Calculated elastic constant C11 and lattice parameter c of crystals of space group P4mm that contain iridium

The table below lists the elastic constant C11 and lattice parameter c of 7 crystals of space group P4mm that contain iridium. All values were calculated with r2SCAN in the unnamed code.

\begin{tabular}{lrr}
\hline
crystal & C11 (GPa) & c (Å) \\
\hline
PtRhIr2 & 592 & 7.744 \\
Al3NiPtIr & 295 & 9.159 \\
CuPtIrRu & 534 & 7.411 \\
AlCuIrRu & 343 & 6.333 \\
IrRuSiGe & 424 & 6.427 \\
CuAgIrRu & 390 & 7.551 \\
TaAlNiIr & 373 & 6.741 \\
\hline
\end{tabular}

Among these crystals, the elastic constant C11 is highest for PtRhIr2 and lowest for Al3NiPtIr, with values of 592 GPa and 295 GPa respectively. If we compare lattice parameter c and elastic constant C11, no consistent pattern emerges in this set. Averaged over the 3 crystals that contain aluminium, the elastic constant C11 comes to 337 GPa, compared with 485 GPa for the others.